A comparison of minimum direct gap, density and formation energy across crystals that contain tin

Listed below are the minimum direct gap, density and formation energy of 12 crystals that contain tin, each of them calculated at the PBE level with VASP.

```
crystal      structure  minimum direct gap (eV)  density (g/cm³)  formation energy (eV/atom)
Si5Ge6Sn         P-4m2                     0.32             4.17                      0.0567
Si10GeSn            Cm                     0.46             3.00                      0.0554
ZnSnAsP     I2_12_12_1                     0.17             4.87                     -0.1904
GeSn2Te2Se        P3m1                     0.38             5.97                     -0.2569
SiSnS4              P2                     1.57             2.95                     -0.3856
SnPb4S5         I4/mmm                     0.17             6.89                     -0.5275
ZrSn3TeS7          R3m                     0.38             4.30                     -0.5621
CsSnPbI5          Fmmm                     1.77             5.09                     -0.9390
ZnCdSn2O4         P4mm                     1.01             5.61                     -1.2400
CaCdSn2O6           R3                     1.86             5.86                     -1.8532
CaTiSnPbO6       F-43m                     2.98             6.56                     -2.2229
HfSnO4            Pnc2                     2.79             8.06                     -2.5759
```

In most cases, a crystal whose minimum direct gap is larger than that of another has the lower formation energy of the two, though some pairs depart from this pattern. The comparison between Si10GeSn and SnPb4S5 does not fit this picture. The minimum direct gap of Si10GeSn is 0.46 eV, larger than the 0.17 eV of SnPb4S5, but the formation energy of Si10GeSn is higher, at 0.0554 eV/atom compared with -0.5275 eV/atom. Another case runs against the trend. Although the minimum direct gap of SiSnS4 is larger than that of ZrSn3TeS7 (1.57 eV versus 0.38 eV), the formation energy of SiSnS4 is higher, at -0.3856 eV/atom compared with -0.5621 eV/atom. Taken as a group, the 4 crystals that contain oxygen show a mean formation energy of -1.9730 eV/atom, compared with -0.3437 eV/atom for the others.